The table below lists the substitution energy, distance to the site's neighbours and change in volume per atom of 11 aluminium-doped crystals, calculated with PET-OMat-S in UPET.

```json
[
  {"crystal": "Co3Ni2Si10", "crystal structure": "Immm", "defect": "Al-doped, cell of 30 atoms", "substitution energy (eV)": 3.17, "mean distance to neighbours (Å)": 2.5037, "change in volume (%)": 3.61},
  {"crystal": "Si3N4", "crystal structure": "Fd-3m", "defect": "Al-doped, cell of 28 atoms", "substitution energy (eV)": 0.89, "mean distance to neighbours (Å)": 1.8775, "change in volume (%)": 2.18},
  {"crystal": "Mg2Pd3Si", "crystal structure": "R-3m", "defect": "Al-doped, cell of 24 atoms", "substitution energy (eV)": -0.04, "mean distance to neighbours (Å)": 2.5147, "change in volume (%)": 0.93},
  {"crystal": "Fe3Si", "crystal structure": "Fm-3m", "defect": "Al-doped, cell of 32 atoms", "substitution energy (eV)": 0.49, "mean distance to neighbours (Å)": 2.4662, "change in volume (%)": 0.92},
  {"crystal": "ZrBeSi", "crystal structure": "P6_3/mmc", "defect": "Al-doped, cell of 24 atoms", "substitution energy (eV)": 1.22, "mean distance to neighbours (Å)": 2.2129, "change in volume (%)": 0.89},
  {"crystal": "Si7Ge", "crystal structure": "R3m", "defect": "Al-doped, cell of 32 atoms", "substitution energy (eV)": 0.66, "mean distance to neighbours (Å)": 2.4155, "change in volume (%)": 0.67},
  {"crystal": "Zr5Si3", "crystal structure": "P6_3/mcm", "defect": "Al-doped, cell of 48 atoms", "substitution energy (eV)": 1.31, "mean distance to neighbours (Å)": 2.9591, "change in volume (%)": 0.43},
  {"crystal": "FeCoNi", "crystal structure": "I4mm", "defect": "Al-doped, cell of 27 atoms", "substitution energy (eV)": -0.99, "mean distance to neighbours (Å)": 2.5386, "change in volume (%)": 0.27},
  {"crystal": "LaZn", "crystal structure": "CsCl type", "defect": "Al-doped, cell of 32 atoms", "substitution energy (eV)": -0.04, "mean distance to neighbours (Å)": 3.2631, "change in volume (%)": 0.23},
  {"crystal": "ZnCu", "crystal structure": "R-3m", "defect": "Al-doped, cell of 32 atoms", "substitution energy (eV)": -0.14, "mean distance to neighbours (Å)": 2.6452, "change in volume (%)": 0.19},
  {"crystal": "Zn2HgTe2Se", "crystal structure": "Cm", "defect": "Al-doped, +4.5% biaxial strain in the (10-10) plane, cell of 24 atoms", "substitution energy (eV)": -0.65, "mean distance to neighbours (Å)": 2.5608, "change in volume (%)": -0.69}
]
```

The highest substitution energy in the table belonged to Al-doped Co3Ni2Si10, at 3.17 eV, and the lowest to Al-doped FeCoNi, at −0.99 eV. As a rule, where the substitution energy was higher, the change in volume per atom was larger too. The trend did not hold for Al-doped Zr5Si3 compared with Al-doped Mg2Pd3Si. Although Al-doped Zr5Si3 had the higher substitution energy (1.31 eV versus −0.04 eV), its change in volume per atom (0.43 %) was smaller than that of Al-doped Mg2Pd3Si (0.93 %). The tendency likewise did not hold for Al-doped ZnCu and Al-doped FeCoNi. The substitution energy of Al-doped ZnCu was higher at −0.14 eV, compared with −0.99 eV for Al-doped FeCoNi, while its change in volume per atom was smaller, at 0.19 % compared with 0.27 %. Only neutral defects were considered. The energies given assumed that atoms were exchanged with the pure elements.